## Electron affinity, ionisation energy and minimum direct gap of films that contain tellurium

Using r2SCAN as implemented in the unnamed plane-wave code, the electron affinity, ionisation energy and minimum direct gap of 8 films that contain tellurium were calculated. The results are shown below. The crystal structures had been relaxed with PBE before these calculations.

```
crystal          crystal structure    film  electron affinity (eV)  ionisation energy (eV)  minimum direct gap (eV)
CdHg4TeSe4(010)               Imm2   9.0 Å                     4.7                     5.5                    0.786
CaTiTeO2(11-20)               P3m1   7.3 Å                     3.3                     4.3                    1.177
AlAgTe2(11-20)                R-3m   4.1 Å                     3.3                     5.8                    2.575
PdTe2(001)                    Pa-3   6.8 Å                     4.8                     5.1                    0.523
ZnCdTeSe(11-20)                R3m   6.6 Å                     3.8                     5.7                    1.920
PtTeSe(11-20)                 P3m1   3.9 Å                     4.2                     4.9                    1.183
HgTe(10-10)                 P3_221  17.8 Å                     4.2                     5.2                    1.026
CdPbTe2(10-10)                R-3m   5.2 Å                     3.9                     4.8                    0.915
```

The electron affinity and the minimum direct gap tend to move in opposite directions: a larger electron affinity usually comes with a smaller minimum direct gap. For ZnCdTeSe(11-20) (electron affinity 3.8 eV, minimum direct gap 1.920 eV) and CaTiTeO2(11-20) (electron affinity 3.3 eV, minimum direct gap 1.177 eV), the tendency fails: the larger electron affinity belongs to ZnCdTeSe(11-20), yet its minimum direct gap is larger.